# Crystals that contain niobium: formation energy and net spin moment per atom

Below are the formation energy and net spin moment per atom for 14 crystals that contain niobium, calculated with LDA as implemented in VASP 6.6.1. The mean atomic mass does not depend on the calculations at all, as it is fixed by the formula.

```json
[
  {"crystal": "NbV3O8", "structure": "C222", "formation energy (eV/atom)": -2.7743, "net moment per atom (μB)": 0.32, "mean atomic mass (u)": 31},
  {"crystal": "LiNbMnO4", "structure": "Imma", "formation energy (eV/atom)": -2.4055, "net moment per atom (μB)": 0.51, "mean atomic mass (u)": 31},
  {"crystal": "NbVO4", "structure": "P-4m2", "formation energy (eV/atom)": -2.7581, "net moment per atom (μB)": 0.33, "mean atomic mass (u)": 35},
  {"crystal": "NbVO4", "structure": "Pmn2_1", "formation energy (eV/atom)": -2.8862, "net moment per atom (μB)": 0.25, "mean atomic mass (u)": 35},
  {"crystal": "Ti2NbVCr2N6", "structure": "P-3m1", "formation energy (eV/atom)": -1.3671, "net moment per atom (μB)": 0.30, "mean atomic mass (u)": 36},
  {"crystal": "Ti2NbVCr2N6", "structure": "P3m1", "formation energy (eV/atom)": -1.3674, "net moment per atom (μB)": 0.31, "mean atomic mass (u)": 36},
  {"crystal": "Nb2CrCN2", "structure": "P-3m1", "formation energy (eV/atom)": -0.8228, "net moment per atom (μB)": 0.35, "mean atomic mass (u)": 46},
  {"crystal": "La2TiNbO7", "structure": "Ama2", "formation energy (eV/atom)": -3.4962, "net moment per atom (μB)": 0.09, "mean atomic mass (u)": 48},
  {"crystal": "TaNbVWO8", "structure": "Pm", "formation energy (eV/atom)": -2.7532, "net moment per atom (μB)": 0.12, "mean atomic mass (u)": 53},
  {"crystal": "Ta2NbMoO8", "structure": "Cmm2", "formation energy (eV/atom)": -2.8240, "net moment per atom (μB)": 0.04, "mean atomic mass (u)": 57},
  {"crystal": "TaNbCrC3", "structure": "P3m1", "formation energy (eV/atom)": -0.3519, "net moment per atom (μB)": 0.22, "mean atomic mass (u)": 60},
  {"crystal": "Ti2Nb2MnFe7", "structure": "P3m1", "formation energy (eV/atom)": -0.3575, "net moment per atom (μB)": 0.18, "mean atomic mass (u)": 61},
  {"crystal": "NbGa4Fe2WGe4", "structure": "I-42m", "formation energy (eV/atom)": -0.0685, "net moment per atom (μB)": 0.26, "mean atomic mass (u)": 80},
  {"crystal": "NbReSe3S", "structure": "P3m1", "formation energy (eV/atom)": -0.5877, "net moment per atom (μB)": 0.00, "mean atomic mass (u)": 91}
]
```

Of all the entries, LiNbMnO4 shows the largest net spin moment per atom (0.51 μB) and NbReSe3S the smallest (0.00 μB). The net spin moment per atom and the mean atomic mass broadly run against each other here: where the first is larger, the second is usually lower. This does not hold for NbGa4Fe2WGe4 and La2TiNbO7: the net spin moment per atom of NbGa4Fe2WGe4 is larger (0.26 μB compared with 0.09 μB), but its mean atomic mass is higher, 80 u against 48 u. Averaged over the 3 entries that contain tantalum, the net spin moment per atom is 0.13 μB, while the remaining crystals average 0.26 μB.